This table holds electronic permittivity, mean nearest-neighbour distance and formation energy for 8 crystals that contain lithium, all calculated in the unnamed code at the PBE level.

```json
[
  {"crystal": "Li2CdSiTe4 (I-4)", "electronic relative permittivity": 6.802, "mean nearest-neighbour distance (Å)": 2.646, "formation energy (eV/atom)": -0.53},
  {"crystal": "K2NaLiAu4S4 (Imm2)", "electronic relative permittivity": 4.664, "mean nearest-neighbour distance (Å)": 2.528, "formation energy (eV/atom)": -0.69},
  {"crystal": "Na7LiSe4 (P-43m)", "electronic relative permittivity": 3.963, "mean nearest-neighbour distance (Å)": 2.899, "formation energy (eV/atom)": -1.08},
  {"crystal": "Na4LiBr5 (I4/mmm)", "electronic relative permittivity": 2.916, "mean nearest-neighbour distance (Å)": 2.897, "formation energy (eV/atom)": -1.63},
  {"crystal": "LiGaO2 (P6_3/mmc)", "electronic relative permittivity": 3.591, "mean nearest-neighbour distance (Å)": 1.834, "formation energy (eV/atom)": -1.78},
  {"crystal": "LiAgF2 (I-42d)", "electronic relative permittivity": 2.795, "mean nearest-neighbour distance (Å)": 2.004, "formation energy (eV/atom)": -1.92},
  {"crystal": "Li2BiAsF12 (P-1)", "electronic relative permittivity": 2.148, "mean nearest-neighbour distance (Å)": 1.912, "formation energy (eV/atom)": -2.27},
  {"crystal": "Li2TiF6 (P4_2/mnm)", "electronic relative permittivity": 2.425, "mean nearest-neighbour distance (Å)": 1.926, "formation energy (eV/atom)": -3.25}
]
```

As a rule, the formation energy is higher in crystals whose electronic permittivity is higher. LiGaO2 and Na4LiBr5 go against this tendency. LiGaO2 has the higher electronic permittivity (3.591 against 2.916), yet its formation energy is lower: −1.78 eV/atom against −1.63 eV/atom.